## Crystals of space group Amm2 that contain oxygen: calculated Debye temperature, Poisson's ratio, longitudinal speed of sound and formation energy

Table 1 gives calculated values of Debye temperature, Poisson's ratio, longitudinal speed of sound and formation energy for 18 crystals of space group Amm2 that contain oxygen. The calculations used SevenNet-0 and were run in SevenNet.

```
crystal     elastic Debye temperature (K)  Poisson's ratio  longitudinal speed of sound (km/s)  formation energy (eV/atom)
Y4ZrHfO10                           403.6            0.349                               6.311                      -3.549
Sr2HfTiO6                           479.7            0.265                               6.095                      -3.284
BaSrHfTiO6                          462.9            0.256                               5.871                      -3.279
MgHfTiO5                            473.3            0.324                               6.469                      -3.184
SrCaTa2O6                           372.4            0.322                               5.071                      -2.766
Ba2NbInO6                           383.6            0.280                               5.192                      -2.553
MgZnSi4O10                          692.3            0.282                               8.096                      -2.426
BaCaSn2O6                           470.3            0.270                               6.111                      -2.191
MgSiSnO5                            560.3            0.319                               7.372                      -2.182
Ti2Pb2SO5                           280.9            0.295                               3.943                      -2.127
KTiSn2O6                            248.4            0.373                               4.456                      -1.910
TiSnPb2O6                           277.0            0.288                               3.779                      -1.884
BaSrO4                              203.6            0.398                               3.994                      -1.845
Li8GePbO8                           446.5            0.277                               5.345                      -1.808
MgZnSn4O10                          413.9            0.338                               5.974                      -1.747
Ca8Bi3SbO2                          229.9            0.287                               3.794                      -1.560
CsRbCu2O4                           187.6            0.350                               3.259                      -1.032
Rb2CuAuO4                           190.9            0.319                               3.087                      -0.914
```

Where the longitudinal speed of sound is higher, the formation energy is usually lower. A counterexample is found in MgSiSnO5 and BaSrHfTiO6. With 7.372 km/s against 5.871 km/s, MgSiSnO5 has the higher longitudinal speed of sound. With -2.182 eV/atom against -3.279 eV/atom, its formation energy is still higher than that of BaSrHfTiO6. MgZnSi4O10 likewise breaks the pattern relative to Sr2HfTiO6. It has the higher longitudinal speed of sound of the two, 8.096 km/s compared with 6.095 km/s. Its formation energy is nonetheless higher, -2.426 eV/atom compared with -3.284 eV/atom. BaSrHfTiO6 and MgZnSn4O10 have nearly the same longitudinal speed of sound, 5.871 km/s and 5.974 km/s. Their formation energies differ clearly, at -3.279 eV/atom and -1.747 eV/atom.